**Calculated mean nearest-neighbour distance and density of crystals that contain arsenic**

The mean nearest-neighbour distance and density of 11 crystals that contain arsenic are given below. These values come from calculations with PBE in GPAW. The calculations do not produce the mean atomic mass. That value is fixed by the composition of each crystal. These results do not show which crystals can actually be made. Some of the crystals are known only from calculations.

| crystal | structure | mean atomic mass (u) | mean nearest-neighbour distance (Å) | density (g/cm³) |
|---|---|---|---|---|
| BaPtAs | P2_13 | 135.78 | 2.76 | 8.518 |
| La6GaAs | P4/mmm | 122.26 | 3.45 | 6.872 |
| Cs3As2I9 | P-3m1 | 120.76 | 3.12 | 4.389 |
| AlGaBiAs | Pmm2 | 95.15 | 2.59 | 5.595 |
| CdAs | wurtzite | 93.67 | 2.61 | 5.689 |
| GaIn3As4 | Amm2 | 89.23 | 2.59 | 5.286 |
| Ga3InAs4 | P-43m | 77.96 | 2.53 | 5.111 |
| Ga4As3P | I-42m | 66.83 | 2.45 | 4.770 |
| B4BiSbAs2 | P-42m | 65.48 | 2.17 | 6.558 |
| KNaGeAs2 | Ima2 | 56.91 | 2.79 | 3.239 |
| Al2GaBAs4 | Cm | 54.27 | 2.32 | 4.165 |

The mean nearest-neighbour distance ranges from 2.17 Å for B4BiSbAs2 to 3.45 Å for La6GaAs. So La6GaAs has the largest value, and B4BiSbAs2 has the smallest. Next we compare the mean atomic mass with the mean nearest-neighbour distance. Crystals with a higher mean atomic mass mostly have a larger mean nearest-neighbour distance as well. An example against the trend is AlGaBiAs compared with KNaGeAs2. With 95.15 u against 56.91 u, AlGaBiAs has the higher mean atomic mass. Its mean nearest-neighbour distance, however, is smaller: 2.59 Å against 2.79 Å.